# Table of band gaps for crystals of space group R3

For 13 crystals of space group R3, the table gives the band gaps as calculated with revTPSS in VASP 6.6.1. The geometries come from an earlier relaxation with PBEsol. The column of mean atomic mass is derived from the formula rather than calculated.

\begin{tabular}{lrr}
\hline
crystal & mean atomic mass (u) & band gap (eV) \\
\hline
Sc3AlO6 & 25.8 & 4.600 \\
Sc2AlGaO6 & 28.3 & 4.904 \\
Si3Ge3N8 & 29.6 & 3.131 \\
LaSc2AlO6 & 35.2 & 4.309 \\
AlGa2InO6 & 37.7 & 2.731 \\
Li2TaSbO6 & 41.3 & 3.332 \\
NaNb2AgO6 & 41.3 & 1.952 \\
Sc2AlBiO6 & 42.2 & 2.563 \\
Ge3Sn3N8 & 49.0 & 0.720 \\
CdCoSn2O6 & 50.5 & 0.000 \\
FeRuBi2O6 & 67.1 & 0.000 \\
AlGa2InSe6 & 75.5 & 0.000 \\
Pt4Pb7Sb & 196.0 & 0.000 \\
\hline
\end{tabular}

The mean band gap is 4.094 eV for the 4 crystals that contain scandium and 1.318 eV for all others. The band gap and the mean atomic mass tend to move in opposite directions across the table. The tendency does not hold for Li2TaSbO6 and AlGa2InO6: the band gap of Li2TaSbO6 is larger (3.332 eV against 2.731 eV), but its mean atomic mass, 41.3 u, is higher than that of AlGa2InO6, 37.7 u.